## Crystals of space group P-42m: density, transverse speed of sound, estimated Vickers hardness and Poisson's ratio

I calculated the density, transverse speed of sound, estimated Vickers hardness and Poisson's ratio of 13 crystals of space group P-42m with PET-OMAD-S in UPET, and the table below lists the results.

```
crystal     density (g/cm³)  transverse speed of sound (km/s)  estimated Vickers hardness (GPa)  Poisson's ratio
Ga2In2Sb3P            5.468                              2.04                               3.4            0.301
In4Sb2AsP             5.500                              1.99                               3.3            0.304
Si14GeSn              2.899                              3.95                               6.8            0.267
AlGa2InP4             3.922                              3.13                               5.8            0.284
Al6GaBAs8             4.048                              3.24                               6.4            0.254
AlGaIn2N4             6.077                              3.53                              11.4            0.293
Al2GaInSb4            4.982                              2.30                               4.0            0.272
Si5Ge2C               3.500                              3.77                               7.5            0.290
Al6GaBP8              2.658                              4.31                               7.5            0.265
AlGaIn2Sb4            5.339                              2.09                               3.5            0.275
Al6GaBSb8             4.599                              2.52                               4.4            0.274
AlGa2InSb4            5.295                              2.20                               3.9            0.275
In4SbAsP2             5.276                              2.20                               3.9            0.296
```

I see a tendency for the density to be higher where the Poisson's ratio is higher. I note Si5Ge2C as an exception. Against Al2GaInSb4, it has the higher Poisson's ratio (0.290 against 0.272), while its density is lower (3.500 g/cm³ against 4.982 g/cm³). Ga2In2Sb3P and AlGaIn2N4 also go against the trend. Ga2In2Sb3P has the higher Poisson's ratio of the two (0.301 against 0.293), but its density is lower than that of AlGaIn2N4 (5.468 g/cm³ against 6.077 g/cm³). In Al6GaBP8 0.265, Al6GaBAs8 0.254, Al6GaBSb8 0.274, where only one element changes down a group, the Poisson's ratio does not move in one direction.